The elastic constant C12 and elastic constant C44 given below for 12 crystals of space group P4/mmm come from calculations with PBE in VASP 6.6.1.

```
crystal      C12 (GPa)  C44 (GPa)
CoRu2W             198      214.2
ZrTaC2             177      180.5
ZrNbC2             167      171.3
ZrVC2              149      156.8
TiNbAl5Co          126       89.5
NbAlPb2O6          107      102.7
CdCo2Si            100       79.6
Y2PN                65       68.1
YInN2               64      104.5
SnPb3Te4            42       14.6
NaLaAsI             41       12.7
SrLi4Se2Br2         14        6.3
```

- Across the table, the elastic constant C12 ranges from 14 GPa for SrLi4Se2Br2 to 198 GPa for CoRu2W.
- There is a general tendency for the elastic constant C12 to be higher where the elastic constant C44 is higher.
- YInN2 and TiNbAl5Co go against this tendency: with an elastic constant C44 of 104.5 GPa, YInN2 exceeds TiNbAl5Co (89.5 GPa) in this respect, yet its elastic constant C12, 64 GPa, is lower than that of TiNbAl5Co, 126 GPa.